Calculated values (r2SCAN, VASP) of the maximum atomic spin moment and maximum gap near the Fermi level are listed for 8 carbon-doped crystals that contain nitrogen.

| crystal | crystal structure | defect | max. spin moment of an atom (μB) | max. gap near the Fermi level (eV) |
|---|---|---|---|---|
| Mg3BN3 | P4/mmm | C-doped, cell of 56 atoms | 0.283 | 0.2 |
| ScIn5N6 | R3 | C-doped, cell of 24 atoms | 0.364 | 0.4 |
| Hf3Ge3N8 | Imm2 | C-doped, cell of 28 atoms | 0.326 | 0.6 |
| Ge5SnN8 | R-3m | C-doped, cell of 28 atoms | 0.330 | 0.8 |
| Mg3N2 | P6_3/mmc | C-doped, cell of 70 atoms | 0.351 | 1.0 |
| Zn3MoN4 | Pmn2_1 | C-doped, cell of 32 atoms | 0.256 | 1.7 |
| Zn4Si3GeN8 | P1 | C-doped, cell of 32 atoms | 0.322 | 2.2 |
| Si2GeN4 | P2_1/m | C-doped, cell of 28 atoms | 0.386 | 2.4 |

Of all entries, C-doped Si2GeN4 has the largest maximum gap near the Fermi level and C-doped Mg3BN3 the smallest: 2.4 eV and 0.2 eV. Sorting by maximum gap near the Fermi level gives no clear order in the maximum atomic spin moment.